**Data set of crystals that contain zirconium: density, formation energy and maximum zone-centre phonon frequency without LO shift**

Each row of the table is one of 15 crystals that contain zirconium, and the columns give its density, formation energy and maximum zone-centre phonon frequency without LO shift. The numbers were calculated in SevenNet with SevenNet-0.

```
crystal,structure,density (g/cm³),formation energy (eV/atom),"max. phonon at Γ, no LO shift (cm⁻¹)"
Sr3Sc2ZrO9,P-3m1,4.5,-2.950,722.04
LiZr2SbO6,P4/mmm,4.8,-2.295,763.38
SrCaZr2O6,I-42m,4.8,-3.240,782.01
ZrGeO4,Pmma,4.9,-2.423,688.34
Mg2ZrHfO6,I4/m,5.4,-2.802,895.13
ZrHfNb2O8,Cm,5.9,-2.943,673.44
ZrHfGe2O6,Pmm2,6.0,-2.323,735.49
ZrGeSn2O8,Pmm2,6.3,-1.899,711.86
ZrTaSi4,Pmma,6.7,-0.537,419.69
Zr2InAuO6,Pmm2,6.9,-2.084,541.37
ZrHf3Se8,Amm2,7.4,-1.151,188.87
ZrMoN2,Pmm2,8.0,-0.910,565.51
Zr4Hf2C3N3,C2/m,8.8,-1.378,581.91
ZrHf2Pb3O9,P4/mmm,9.2,-2.523,741.18
ZrPtPb3O7,I4mm,9.3,-1.463,662.11
```

The maximum zone-centre phonon frequency without LO shift ranges from 188.87 cm⁻¹ for ZrHf3Se8 to 895.13 cm⁻¹ for Mg2ZrHfO6. As a rule, the formation energy is lower where the maximum zone-centre phonon frequency without LO shift is higher. This is a tendency, not a strict law. Compare LiZr2SbO6 with ZrHfNb2O8. Although LiZr2SbO6 has the higher maximum zone-centre phonon frequency without LO shift (763.38 cm⁻¹, against 673.44 cm⁻¹), its formation energy of -2.295 eV/atom is higher than the -2.943 eV/atom of ZrHfNb2O8. If you separate the 11 crystals that contain oxygen from the others, their mean maximum zone-centre phonon frequency without LO shift is 719.67 cm⁻¹, against 439.00 cm⁻¹ for the remainder.